## A table of maximum gap near the Fermi level and distance to the site's neighbours for indium-doped crystals

Each row of the table is one of 8 indium-doped crystals. The maximum gap near the Fermi level and distance to the site's neighbours are given for each. The calculations used PBE and were run in GPAW.

| crystal | crystal structure | defect | max. gap near the Fermi level (eV) | mean distance to neighbours (Å) |
|---|---|---|---|---|
| Cd2HgS3 | P3m1 | In-doped, cell of 24 atoms | 0.47 | 2.5367 |
| MgZrN2 | R-3m | In-doped, cell of 28 atoms | 1.18 | 2.3207 |
| SiC | I-4m2 | In-doped, +0.5% biaxial strain in the (001) plane, cell of 32 atoms | 1.29 | 2.1469 |
| Zn2TeSe | R3m | In-doped, cell of 28 atoms | 0.46 | 2.7752 |
| Si | diamond | In-doped, cell of 32 atoms | 0.46 | 2.5481 |
| SnSiO4 | C222_1 | In-doped, cell of 24 atoms | 2.59 | 2.0486 |
| TiSi5C6 | P3m1 | In-doped, cell of 48 atoms | 1.13 | 2.1717 |
| SiGe | zinc blende | In-doped, cell of 54 atoms | 0.45 | 2.5732 |

Now compare maximum gap near the Fermi level and distance to the site's neighbours. Crystals with a larger maximum gap near the Fermi level mostly have a smaller distance to the site's neighbours. This is a tendency, not a strict rule. Not every pair follows the trend. For In-doped MgZrN2 the maximum gap near the Fermi level is 1.18 eV and the distance to the site's neighbours is 2.3207 Å. For In-doped TiSi5C6 they are 1.13 eV and 2.1717 Å. So In-doped MgZrN2 has the larger maximum gap near the Fermi level, but its distance to the site's neighbours is larger.